# Crystals that contain cobalt: maximum zone-centre phonon frequencies without LO shift

We calculate the maximum zone-centre phonon frequencies without LO shift of 14 crystals that contain cobalt with MACE-MPA-0, using MACE, and collect the values in the table below. The formula fixes the mean atomic mass, so this column does not depend on the calculations.

```
crystal,mean atomic mass (u),"max. phonon at Γ, no LO shift (cm⁻¹)"
Fe2Co3Pt2 (I4/mmm),97,248.3
Co4Pd (Immm),68,228.7
MnFe2Co9 (P4/mmm),58,218.3
Al2CoPt2 (Imm2),101,363.9
TiTaCo2 (P4/mmm),87,207.9
CoNiCu2 (Pmmm),61,248.6
Co2W2BP (Pmn2_1),88,518.1
MnFeCoS4 (Imma),43,334.6
MnCo7 (Pmm2),58,226.9
Nb3Al4Co3Cu2 (C222),58,349.0
Al2Co (antifluorite),38,280.4
Fe2CoNi (I-4m2),57,241.2
MnCoGe2 (C2/m),65,251.4
CeCo2SiGe (I4mm),72,338.8
```

Across the table, the maximum zone-centre phonon frequency without LO shift gives no clear indication of the mean atomic mass. The maximum zone-centre phonon frequency without LO shift ranges from 207.9 cm⁻¹ for TiTaCo2 to 518.1 cm⁻¹ for Co2W2BP. Fe2Co3Pt2 and MnCoGe2 have nearly the same maximum zone-centre phonon frequency without LO shift, 248.3 cm⁻¹ and 251.4 cm⁻¹, but their mean atomic mass differs clearly: 97 u against 65 u.